# Log entry, crystals that contain germanium: longitudinal speeds of sound

For this entry we calculated the longitudinal speeds of sound of 10 crystals that contain germanium, using PET-OMat-S as implemented in UPET. The mean atomic mass is not a calculated result. It follows directly from the formula.

\begin{tabular}{lrrr}
\hline
crystal & structure & mean atomic mass (u) & longitudinal speed of sound (km/s) \\
\hline
PtIrGe & half-Heusler & 153 & 4.34 \\
PdIrGe2 & P2\_1/c & 111 & 4.47 \\
Co2PdPtGe4 & Pm & 89 & 4.66 \\
Ti2PdPtGe4 & Pm & 86 & 4.40 \\
W2MoSi4Ge2 & Fmm2 & 80 & 6.41 \\
Si3GeSn4 & Cm & 79 & 4.50 \\
Si3Ge5Sn2 & Cm & 68 & 4.90 \\
Mn3Fe6SiGe2 & Immm & 56 & 6.95 \\
VMoSi3Ge & Amm2 & 51 & 7.54 \\
GeO2 & Pbcn & 35 & 7.90 \\
\hline
\end{tabular}

No crystal in the table has a longitudinal speed of sound above that of GeO2 (7.90 km/s) or below that of PtIrGe (4.34 km/s). Where the longitudinal speed of sound is higher, the mean atomic mass is usually lower.

Take PdIrGe2 (longitudinal speed of sound 4.47 km/s, mean atomic mass 111 u) and Ti2PdPtGe4 (longitudinal speed of sound 4.40 km/s, mean atomic mass 86 u). The first has the higher longitudinal speed of sound, but its mean atomic mass is higher, which goes against the trend. PtIrGe and Ti2PdPtGe4 have nearly the same longitudinal speed of sound, 4.34 km/s and 4.40 km/s, but clearly different values of the mean atomic mass, 153 u and 86 u. Split the table in two: the 3 crystals that contain platinum average 4.47 km/s in longitudinal speed of sound, and the rest average 6.10 km/s.